Minimum optical phonon frequency, maximum zone-centre phonon frequency without LO shift and density of crystals of two elements

For 11 crystals of two elements, minimum optical phonon frequency, maximum zone-centre phonon frequency without LO shift and density were calculated with r2SCAN using VASP. The results are listed below.

```
crystal           min. optical phonon at Γ (cm⁻¹)  max. phonon at Γ, no LO shift (cm⁻¹)  density (g/cm³)
VN (WC type)                               552.67                                604.14             6.31
VAl3 (I4/mmm)                              228.84                                401.47             3.80
CuO (P4_2/mmc)                             164.56                                542.30             6.12
PdRu (P4/mmm)                              157.65                                206.29            12.13
PtRu (P4/mmm)                              157.13                                204.92            17.08
TaAs (I4_1md)                              123.65                                257.79            12.21
YGa2 (P6/mmm)                               52.77                                278.64             6.07
NiHg4 (Im-3m)                               35.64                                209.20            12.61
BeBr2 (P3_121)                              34.95                                529.48             3.64
CdS (P6_3mc)                                33.42                                297.21             4.71
PbTe (NiAs type)                           -27.97                                107.78             7.84
```

Density generally runs against maximum zone-centre phonon frequency without LO shift: crystals whose maximum zone-centre phonon frequency without LO shift is higher mostly have a lower density. VN and VAl3 run against this tendency. VN has the higher maximum zone-centre phonon frequency without LO shift, 604.14 cm⁻¹ against 401.47 cm⁻¹, yet its density is higher: 6.31 g/cm³ against 3.80 g/cm³. Another exception: NiHg4 has a higher maximum zone-centre phonon frequency without LO shift than PbTe (209.20 cm⁻¹ versus 107.78 cm⁻¹), while its density is higher (12.61 g/cm³ versus 7.84 g/cm³). Of all entries, PtRu shows the highest density and BeBr2 the lowest: 17.08 g/cm³ against 3.64 g/cm³.

Read negative frequencies in the table as imaginary modes. A structure with an imaginary mode is not stable in the form listed.